### Table of defect formation energy, maximum shift of a host atom and density of states near the Fermi level for point defects in crystals that contain bismuth

This table collects the defect formation energy, maximum shift of a host atom and density of states near the Fermi level of 11 point defects in crystals that contain bismuth. The values come from r2SCAN calculations carried out in VASP.

| crystal | crystal structure | defect | defect formation energy (eV) | max. shift of a host atom (Å) | DOS within 0.4 eV of the Fermi level (states/eV per atom) |
|---|---|---|---|---|---|
| Bi2TeO2 | I4/mmm | Te interstitial, cell of 26 atoms | 3.82 | 0.777 | 0.0 |
| Ga2InBi2Sb | P3m1 | Sb vacancy, cell of 23 atoms | 2.42 | 0.813 | 0.2 |
| La2BiO2 | I4/mmm | Bi vacancy, cell of 24 atoms | 1.34 | 0.155 | 0.2 |
| TaBiSN2 | P-6m2 | Bi vacancy, cell of 29 atoms | 1.85 | 0.391 | 0.3 |
| AlPd6BBi | P-6 | Pd vacancy (10-fold site), cell of 26 atoms | 1.36 | 0.307 | 0.3 |
| Ga6Bi5Sb | Pmm2 | Ga vacancy (site 4 of 4), cell of 23 atoms | 1.27 | 0.388 | 0.3 |
| PtBiTe | P2_13 | Bi-on-Pt antisite, cell of 24 atoms | 2.23 | 0.256 | 0.4 |
| In2Au2BiSb | P-4m2 | In vacancy (site 1 of 2), cell of 23 atoms | 0.96 | 0.255 | 0.4 |
| Rh2Bi | antifluorite | Rh interstitial, cell of 25 atoms | 0.11 | 0.040 | 0.5 |
| Nb3Bi | Pm-3n | Nb vacancy, cell of 31 atoms | 2.05 | 0.110 | 0.6 |
| CoBi | NiAs type | Co vacancy, cell of 31 atoms | -0.75 | 0.023 | 0.8 |

The maximum shift of a host atom and the density of states near the Fermi level broadly move in opposite directions across the table. The trend does not hold for the Bi vacancy in TaBiSN2 against the Bi vacancy in La2BiO2. Although the Bi vacancy in TaBiSN2 has a larger maximum shift of a host atom, 0.391 Å compared with 0.155 Å, its density of states near the Fermi level of 0.3 states/eV per atom is higher than the 0.2 states/eV per atom of the Bi vacancy in La2BiO2. The Sb vacancy in Ga2InBi2Sb shows the largest maximum shift of a host atom of the set, 0.813 Å, and the Co vacancy in CoBi the smallest, 0.023 Å.